**Mean nearest-neighbour distance and density of crystals that contain titanium**

Using PBEsol as implemented in ABINIT, we obtain the mean nearest-neighbour distance and density of 11 crystals that contain titanium, shown in the table. The mean atomic mass follows from the formula alone and is not a result of the calculations.

```
crystal    structure  mean nearest-neighbour distance (Å)  density (g/cm³)  mean atomic mass (u)
ZrTiS4         I-4m2                               2.4260             3.50                    45
TiAl          P4/mmm                               2.7973             3.94                    37
BaCaTi2O6     P4/mmm                               2.0948             5.14                    37
Sr2ZrTiO6     P4/mmm                               2.1299             5.25                    41
TiAl2Ag       P4/mmm                               2.7848             5.52                    52
Ti2InB      P6_3/mmc                               2.3975             5.81                    55
ZrTiSn2O6     P4/mmm                               2.1380             6.07                    47
BaTiO3           R3m                               2.0559             6.08                    47
HfTiO4         I-4m2                               1.9747             6.41                    48
TiSnPb2O6       Amm2                               2.0446             8.57                    68
TiTa3C4         Cmmm                               2.1977            12.37                    80
```

The data show a broad trend in which the density is higher where the mean atomic mass is higher. TiAl2Ag departs from this trend: its mean atomic mass is higher than that of BaTiO3 (52 u against 47 u), yet its density is lower (5.52 g/cm³ against 6.08 g/cm³).

Density is the mean atomic mass over the volume per atom. For TiAl2Ag, the volume per atom of 15.8 Å³, against 12.7 Å³ for BaTiO3, outweighs the heavier atoms, so TiAl2Ag is the less dense crystal. The highest density belongs to TiTa3C4, with 12.37 g/cm³. At the other end, the density of ZrTiS4 is lowest, with 3.50 g/cm³.